# The effective electron mass and volume per atom of crystals of four elements, calculated

Calculated values of effective electron mass and volume per atom follow for 9 crystals of four elements. Method: PBEsol. Program: VASP 6.6.1.

```
crystal     structure  electron mass (mₑ)  volume per atom (Å³)
CsKPb2I6       P4/mmm               0.152                  48.9
CaZnTeSe         P3m1               0.127                  31.5
AlGa4InAs6         Cm               0.032                  23.6
MgZnCd2S4      P222_1               0.171                  22.7
KNaNb2O6         Pmm2               0.463                  12.6
Li3TaNb2O9         Cm               0.784                  12.3
YSc3InN5         Imm2               0.286                  12.1
Na6Li2HfO6         P1               0.429                  12.1
LiMgBO3          C2/c               0.527                   9.0
```

As a rule, though with exceptions, a crystal with a larger effective electron mass here has a smaller volume per atom. Not every pair follows the tendency. CsKPb2I6 has a larger effective electron mass than AlGa4InAs6 (0.152 mₑ and 0.032 mₑ), but its volume per atom is larger (48.9 Å³ and 23.6 Å³). Likewise for KNaNb2O6 and YSc3InN5. The effective electron mass of KNaNb2O6 is larger (0.463 mₑ against 0.286 mₑ), but its volume per atom is larger (12.6 Å³ against 12.1 Å³). The smallest volume per atom is that of LiMgBO3, 9.0 Å³. The largest is that of CsKPb2I6, 48.9 Å³. Taking the 4 crystals that contain oxygen, the volume per atom averages 11.5 Å³, against 27.8 Å³ for the remainder.